Computed maximum atomic spin moment, formation energy and volume per atom for crystals of space group R3m that contain oxygen

This table lists 9 crystals of space group R3m that contain oxygen. For each one it gives the maximum atomic spin moment, formation energy and volume per atom. All values were calculated with PBE+U in VASP.

| crystal | max. spin moment of an atom (μB) | formation energy (eV/atom) | volume per atom (Å³) |
|---|---|---|---|
| MnCr3Ag2O8 | 4.5 | -1.670 | 12.1 |
| RbFe11O17 | 4.3 | -1.715 | 13.1 |
| V3Pb4SeO13 | 1.0 | -1.854 | 12.9 |
| Zn3CrInO6 | 3.0 | -1.882 | 12.4 |
| LiMn11O17 | 4.5 | -1.931 | 13.5 |
| LiCr11O17 | 3.4 | -2.164 | 12.9 |
| LiCo2OF3 | 2.7 | -2.246 | 11.3 |
| MgMn5O7F | 4.6 | -2.266 | 11.9 |
| Ba3Mn2CrO9 | 3.1 | -2.511 | 13.5 |

Sort by the maximum atomic spin moment and look at the volume per atom. It jumps around. No clear relation. For the maximum atomic spin moment, the two ends are MgMn5O7F at 4.6 μB and V3Pb4SeO13 at 1.0 μB.